## Point defects in crystals that contain silicon: change in volume per atom and distance to the site's neighbours

The change in volume per atom and distance to the site's neighbours of 11 point defects in crystals that contain silicon were calculated with ABINIT 10.8.3 at the PBE level and are collected in the table.

```
crystal,crystal structure,defect,change in volume (%),mean distance to neighbours (Å)
MoSi2,I4/mmm,"Sb-doped, cell of 27 atoms",2.80,2.72
SiSn,Pmm2,25% As,-4.21,2.58
TiSiO4,Pmn2_1,12.5% As,11.55,2.52
Si3Ge5,P3m1,16.7% Ga,1.24,2.50
Si,P6_3/mmc,25% Ga,4.11,2.46
NbNiSi,half-Heusler,25% Co,-0.58,2.44
HfSiC2,P6_3mc,"25% As, +0.8% biaxial strain in the (0001) plane",11.75,2.42
CoNi2Si6,Immm,16.7% Ge,3.22,2.40
Si3N4,P6_3/m,"Sb-doped, cell of 28 atoms",4.65,2.05
Si2SnC3,P3m1,"Ga-doped, cell of 24 atoms",-2.77,2.02
SiO2,C2,25% Ga,9.29,1.84
```

The change in volume per atom and the distance to the site's neighbours do not appear to be related here in any clear way. The change in volume per atom ranges from -4.21 % for SiSn with 25% As to 11.75 % for HfSiC2 with 25% As.